# Calculated density, formation energy and volume per atom of crystals of four elements

The following table gives calculated values of density, formation energy and volume per atom for 11 crystals of four elements. The calculations were carried out in VASP at the PBEsol level. The mean atomic mass in the table is not a result of the calculations but follows directly from the chemical formula.

| crystal | mean atomic mass (u) | density (g/cm³) | formation energy (eV/atom) | volume per atom (Å³) |
|---|---|---|---|---|
| NaNb2HO6 (R3) | 30.58 | 4.3 | -2.2499 | 11.828 |
| HfSi2GeO8 (Pm) | 36.27 | 6.4 | -2.6569 | 9.340 |
| AlGa5PN5 (Cm) | 39.72 | 5.3 | -0.5780 | 12.467 |
| Al8CoCu2Ru (I4/mmm) | 41.91 | 4.4 | -0.2312 | 15.763 |
| Ni5Ru2Si2Ge2 (P3m1) | 63.37 | 8.4 | -0.3245 | 12.503 |
| ScNbFeRu (P4mm) | 73.69 | 8.2 | -0.3430 | 14.932 |
| Mn2CdNiSb2 (R3m) | 87.42 | 7.3 | 0.1852 | 19.979 |
| Y4Sb2AsP (P2/m) | 88.13 | 5.7 | -1.3896 | 25.585 |
| Cu3AuPd2Sn6 (R3) | 109.39 | 9.3 | -0.2633 | 19.466 |
| K2La2BiSb (Pmm2) | 114.46 | 5.3 | -0.4478 | 35.555 |
| Ta4InTe4Se4 (F-43m) | 128.07 | 8.3 | -0.5474 | 25.567 |

Within the table, K2La2BiSb has the largest volume per atom, at 35.555 Å³, while HfSi2GeO8 has the smallest, at 9.340 Å³. On the whole, the volume per atom is larger where the mean atomic mass is higher, even if not every pair of crystals follows this pattern. One pair that departs from this trend is HfSi2GeO8 and NaNb2HO6. Although the mean atomic mass of HfSi2GeO8 is higher (36.27 u compared with 30.58 u), its volume per atom of 9.340 Å³ is smaller than the 11.828 Å³ found for NaNb2HO6. Averaged over the 3 crystals that contain antimony, the volume per atom comes to 27.040 Å³, compared with 15.233 Å³ for the others.